### The mean nearest-neighbour distance, density and band gap of crystals of space group P-4

The table below lists the mean nearest-neighbour distance, density and band gap of 8 crystals of space group P-4, calculated with r2SCAN in the unnamed code.

| crystal | mean nearest-neighbour distance (Å) | density (g/cm³) | band gap (eV) |
|---|---|---|---|
| LiI3O8 | 1.8634 | 4.8 | 3.579 |
| ZnGeAsP | 2.3826 | 4.8 | 1.219 |
| NaLiI6O16 | 1.8705 | 4.7 | 3.663 |
| MgSiSbAs | 2.5135 | 3.9 | 1.256 |
| MgCdSi2As2P2 | 2.3700 | 3.8 | 1.659 |
| ScGaN2O8 | 1.4626 | 3.1 | 4.446 |
| ScGaAs2O8 | 1.7165 | 3.0 | 4.823 |
| ScGaP2O8 | 1.5932 | 2.5 | 5.716 |

The band gap ranges from 1.219 eV for ZnGeAsP to 5.716 eV for ScGaP2O8. For most pairs of crystals, the one with the larger band gap has the smaller mean nearest-neighbour distance. NaLiI6O16 and LiI3O8 run against this tendency. NaLiI6O16 has the larger band gap of the two (3.663 eV and 3.579 eV), while its mean nearest-neighbour distance is larger (1.8705 Å and 1.8634 Å). When one element is exchanged for the next member further down its group, as in ScGaN2O8 4.446 eV, ScGaP2O8 5.716 eV, ScGaAs2O8 4.823 eV, the band gap changes direction along the way. Splitting the table by whether the crystals contain oxygen gives a mean band gap of 4.445 eV for those 5 and 1.378 eV for the rest.